**Band gaps computed for crystals that contain sulfur**

The table lists band gaps for 10 crystals that contain sulfur, calculated with vdW-DF2 in SIESTA 5.4.2. Prior to these calculations, all structures were relaxed with r2SCAN+D3(BJ). Unlike the other quantities, the mean atomic mass requires no calculation of the crystal. It is fixed by the formula.

| crystal | structure | mean atomic mass (u) | band gap (eV) |
|---|---|---|---|
| W2Mo2SeS7 | Pm | 71.9 | 0.86 |
| ZrPtS4 | P2/m | 69.1 | 0.72 |
| Nb2S5 | Pmmn | 49.4 | 0.63 |
| WMoTe2S2 | Cm | 99.9 | 0.60 |
| Hf4PtSe8S2 | P3m1 | 107.0 | 0.50 |
| ReMo3S8 | Imm2 | 60.9 | 0.00 |
| TaNbW2S8 | Cm | 74.8 | 0.00 |
| C4S3N5 | P-1 | 17.9 | 0.00 |
| ReMo2Se3S3 | Cm | 79.0 | 0.00 |
| Pt5TeSe8S | P3m1 | 117.8 | 0.00 |

In this set of crystals, mean atomic mass shows no clear dependence on band gap.